### Table: change in volume per atom and distance to the site's neighbours of point defects in crystals that contain silicon

This table holds the calculated change in volume per atom and distance to the site's neighbours of 16 point defects in crystals that contain silicon. The calculations were done in UPET at the PET-MAD-S 1.6 level.

\begin{tabular}{lrrrr}
\hline
crystal & crystal structure & defect & change in volume (\%) & mean distance to neighbours (Å) \\
\hline
Ti2SiGe & C2/m & 14.3\% As & 1.48 & 2.90 \\
Nb3Si & Pm-3n & Al-doped, cell of 32 atoms & 0.63 & 2.90 \\
HfTiSi2Ge2 & F222 & 25\% W & -2.52 & 2.72 \\
Li4HgRh2Si & R3m & In-doped, cell of 32 atoms & 3.08 & 2.72 \\
SrCaAl4Si4 & P2/m & 25\% In & 3.69 & 2.65 \\
SiGe6Sn5 & P31m & P-doped, cell of 36 atoms & -0.22 & 2.60 \\
Cr3Si & Pm-3n & 12.5\% Ga & 0.59 & 2.53 \\
SiGe2Sn & R3m & Ga-doped, cell of 28 atoms & 0.20 & 2.50 \\
SiGe2 & Pm & Ga-doped, cell of 24 atoms & 0.62 & 2.42 \\
Si3Ge & P-6m2 & P-doped, cell of 32 atoms & -0.58 & 2.37 \\
HfNi2Si2 & I4/mmm & 25\% Ga, −1.6\% biaxial strain in the (001) plane & 1.64 & 2.32 \\
ZrSiO4 & I4\_1/amd & 25\% Sc & 0.07 & 2.22 \\
SiC & I4/mmm & B-doped, +2\% biaxial strain in the (001) plane, cell of 32 atoms & 0.66 & 2.06 \\
MoSi4C5 & P3m1 & 20\% N & -2.38 & 2.02 \\
TaSiC2 & P3m1 & 16.7\% Al & 1.41 & 2.00 \\
SiC7 & P-43m & Ge-doped, cell of 32 atoms & 5.50 & 1.92 \\
\hline
\end{tabular}

In this table, the change in volume per atom and the distance to the site's neighbours show no clear relation. Looking at the change in volume per atom column, the values range from -2.52 % for HfTiSi2Ge2 with 25% W up to 5.50 % for Ge-doped SiC7.